**Calculated longitudinal speed of sound, Debye temperature, elastic constant C44 and density of states near the Fermi level across crystals of the Cu3Au type**

The table lists the longitudinal speed of sound, Debye temperature, elastic constant C44 and density of states near the Fermi level of 10 crystals of the Cu3Au type, which we calculate with PBEsol in GPAW.

```
crystal	longitudinal speed of sound (km/s)	elastic Debye temperature (K)	C44 (GPa)	DOS within 0.2 eV of the Fermi level (states/eV per atom)
Ni3Pd	5.8	449	128.0	1.58
TaZn3	4.9	376	104.3	0.31
CoCu3	5.3	378	100.5	1.01
NiCu3	5.4	384	100.3	0.53
NbCd3	4.5	304	73.0	0.41
CeSn3	3.9	248	49.5	1.33
Sc3In	5.0	328	44.7	1.78
Mg3Al	6.3	424	28.3	0.40
CaTl3	2.5	141	21.3	0.54
LiGa3	4.0	270	20.9	0.35
```

The density of states near the Fermi level does not follow the elastic constant C44 in any clear way here. The density of states near the Fermi level reaches its maximum for Sc3In (1.78 states/eV per atom) and its minimum for TaZn3 (0.31 states/eV per atom).